## Volumes per atom of crystals of space group I4/mmm that contain oxygen

We calculated the volumes per atom of 14 crystals of space group I4/mmm that contain oxygen with SevenNet-l3i5, running the calculations in SevenNet. The table gathers the results. One column needs no calculation at all: the mean atomic mass comes straight from the formula.

<table>
<tr><th>crystal</th><th>volume per atom (Å³)</th><th>mean atomic mass (u)</th></tr>
<tr><td>Ca2SnO4</td><td>14.20</td><td>37.55</td></tr>
<tr><td>Zr2NbO6</td><td>11.18</td><td>41.26</td></tr>
<tr><td>Sn2Pb3O7</td><td>14.99</td><td>80.92</td></tr>
<tr><td>BaSrNbAlO6</td><td>12.95</td><td>44.08</td></tr>
<tr><td>Nb2O5</td><td>19.67</td><td>37.97</td></tr>
<tr><td>LiCuO</td><td>11.69</td><td>28.83</td></tr>
<tr><td>Sr2IrO4</td><td>14.26</td><td>61.64</td></tr>
<tr><td>Ba4As2O</td><td>34.00</td><td>102.17</td></tr>
<tr><td>CsO2</td><td>24.45</td><td>54.97</td></tr>
<tr><td>Sr4V3O10</td><td>12.79</td><td>39.02</td></tr>
<tr><td>La4Ni3O10</td><td>12.38</td><td>52.45</td></tr>
<tr><td>Sr3Hf2O7</td><td>14.98</td><td>60.99</td></tr>
<tr><td>Zr2TiO6</td><td>10.75</td><td>36.26</td></tr>
<tr><td>Mg4ZnO5</td><td>9.76</td><td>24.26</td></tr>
</table>

In this table, volume per atom and mean atomic mass tend to move in the same direction, with a larger volume per atom in most cases pairing with a higher mean atomic mass. Nb2O5 and La4Ni3O10 run against this tendency. Nb2O5 has the larger volume per atom of the two (19.67 Å³ and 12.38 Å³), while its mean atomic mass is lower (37.97 u and 52.45 u). Start by finding the ends of the range. Ba4As2O has the largest volume per atom in the table, 34.00 Å³, and Mg4ZnO5 has the smallest volume per atom, 9.76 Å³.